**Crystals that contain tin, with calculated band gaps**

The band gaps listed here for 9 crystals that contain tin are calculated values. We obtained them with LDA in CP2K. The structures used here are not relaxed with the same method. They were relaxed earlier with rVV10. Unlike the other columns, the mean atomic mass does not come from the calculations but from the formula of each crystal. Expect the LDA band gaps to be smaller than measured ones in most cases.

```
crystal       structure  band gap (eV)  mean atomic mass (u)
MgSn3O4            P4mm          1.259                  55.6
ZnSn3O4            P4mm          1.253                  60.7
GeSnO4            P-3m1          1.191                  42.6
ScGeSnSbSe5        P3m1          0.492                  83.7
Sn2Pb6Te3Se5         Pm          0.212                 141.1
Zr2MoSnS8          P2/m          0.000                  54.5
Zr2MoSnTe8         P2/m          0.000                 118.2
CdSn5Se6           Cmm2          0.000                  98.3
VSnS4              C2/m          0.000                  49.6
```

We see no clear connection between the band gap and the mean atomic mass of these crystals.